Gap between filled and empty levels and maximum atomic spin moment for point defects in crystals that contain oxygen

Each of the 8 point defects in crystals that contain oxygen below appears with its gap between filled and empty levels and maximum atomic spin moment, computed with PBEsol in CP2K.

```
crystal    crystal structure                                                             defect  gap between filled and empty levels (eV)  max. spin moment of an atom (μB)
ScIn3O6                   R3                                         Hg-doped, cell of 40 atoms                                     0.000                             0.128
SiO2                   I-42d                                       Si vacancy, cell of 23 atoms                                     0.000                             0.884
AlGaIn2O6                 R3                                       Al vacancy, cell of 39 atoms                                     0.000                             0.370
NaLiNb2O6                 R3                                       Na vacancy, cell of 39 atoms                                     0.000                             0.087
AlPO4                    I-4  Pb-doped, −1% biaxial strain in the (001) plane, cell of 48 atoms                                     0.442                             0.440
ZrTiSi2O8                 Pm                                                            12.5% N                                     0.572                             0.880
In3BiO6                   R3                                         Ce-doped, cell of 30 atoms                                     0.628                             1.023
Ga2O3                   C2/m                                                            8.33% N                                     1.007                             0.925
```

Where the maximum atomic spin moment is larger, the gap between filled and empty levels is in most cases larger too. One case against the tendency: the Si vacancy in SiO2, with a larger maximum atomic spin moment than Pb-doped AlPO4 (0.884 μB against 0.440 μB), has a gap between filled and empty levels of 0.000 eV, which is smaller than the 0.442 eV of Pb-doped AlPO4. Although the maximum atomic spin moment of the Si vacancy in SiO2 (0.884 μB) is close to that of ZrTiSi2O8 with 12.5% N (0.880 μB), their gap between filled and empty levels differs clearly, at 0.000 eV and 0.572 eV. For maximum atomic spin moment, the extremes are Ce-doped In3BiO6 with 1.023 μB and the Na vacancy in NaLiNb2O6 with 0.087 μB.